# Table of lattice parameter a, density and band gap for crystals of space group P3m1 that contain sulfur

For 11 crystals of space group P3m1 that contain sulfur, lattice parameter a, density and band gap were computed at the rev-vdW-DF2 level with VASP 6.6.1, as listed below.

```
crystal       a (Å)  density (g/cm³)  band gap (eV)
W3MoSe3S5      3.22              7.6          0.763
ReSnTe2S2      3.24              7.4          0.000
W4TeSe5S2      3.29              8.9          0.347
ReMoTe2SeS     3.37              8.3          0.000
V2Te2SeS       3.38              6.0          0.000
WMo3Te7S       3.49              7.9          0.000
Nb2PtSe4S2     3.51              6.7          0.000
ZrTiSn2Se4S4   3.70              4.8          0.159
Zr4Se5S3       3.72              4.9          0.194
ZrPbS4         3.74              5.0          0.307
InGe2BiS5      3.89              5.2          0.735
```

Knowing the band gap of an entry says little about its lattice parameter a in this table. The 5 crystals that contain tellurium have a mean band gap of 0.069 eV, the others one of 0.360 eV.